Band gap, mean nearest-neighbour distance and density of crystals that contain magnesium

The band gap, mean nearest-neighbour distance and density given here for 19 crystals that contain magnesium are calculated values, obtained with PBEsol in VASP. No calculation is involved in the mean atomic mass, which is given by the formula of each crystal.

\begin{tabular}{lrrrrr}
\hline
crystal & structure & mean atomic mass (u) & band gap (eV) & mean nearest-neighbour distance (Å) & density (g/cm³) \\
\hline
LiMgGa2 & P2/m & 42.67 & 0.000 & 2.77 & 4.22 \\
Mg2Ti3O8 & P6\_3mc & 24.63 & 2.768 & 1.95 & 3.77 \\
MgCuGeSnO6 & R3 & 37.52 & 0.000 & 1.96 & 5.92 \\
Mg2ScCuS4 & Pmm2 & 35.67 & 0.660 & 2.36 & 2.75 \\
MgCdTe2 & P4/mmm & 97.98 & 0.000 & 2.98 & 6.12 \\
Mg5Zn5Au2 & Pm & 70.20 & 0.000 & 2.74 & 6.55 \\
MgSc2GeO6 & P4/mmm & 28.28 & 0.945 & 1.95 & 4.60 \\
MgNi4Ge & P-6m2 & 55.28 & 0.000 & 2.37 & 7.82 \\
Mg3CdF8 & Pm-3m & 28.11 & 4.577 & 2.18 & 4.31 \\
BaMgF4 & R-3m & 39.60 & 5.261 & 2.22 & 4.46 \\
Mg8Se5S3 & I4/mmm & 42.84 & 1.951 & 2.66 & 3.71 \\
MgZn4S5 & I-4 & 44.61 & 2.317 & 2.33 & 3.73 \\
MgSnO2 & P-6m2 & 43.75 & 0.000 & 2.24 & 4.72 \\
MgZnCd2Hg2O6 & Cm & 67.64 & 0.000 & 2.07 & 7.45 \\
BaMgGa3 & I-4m2 & 74.16 & 0.000 & 2.81 & 5.35 \\
MgZnCd4Te4Se2 & P3m1 & 100.64 & 0.445 & 2.68 & 5.44 \\
MgSnO3 & Pnma & 38.20 & 2.206 & 2.04 & 5.74 \\
La6MgIn & P4/mmm & 121.57 & 0.000 & 3.51 & 6.48 \\
Mg2Hg2TeSe3 & Pm & 101.79 & 0.158 & 2.63 & 5.83 \\
\hline
\end{tabular}

A higher mean atomic mass is in general accompanied by a larger mean nearest-neighbour distance. An exception is formed by MgZnCd2Hg2O6 and LiMgGa2: MgZnCd2Hg2O6 has the higher mean atomic mass (67.64 u against 42.67 u), yet its mean nearest-neighbour distance is smaller (2.07 Å against 2.77 Å). The ability to make all of these crystals is not demonstrated by such calculations, and some of them are known only on paper.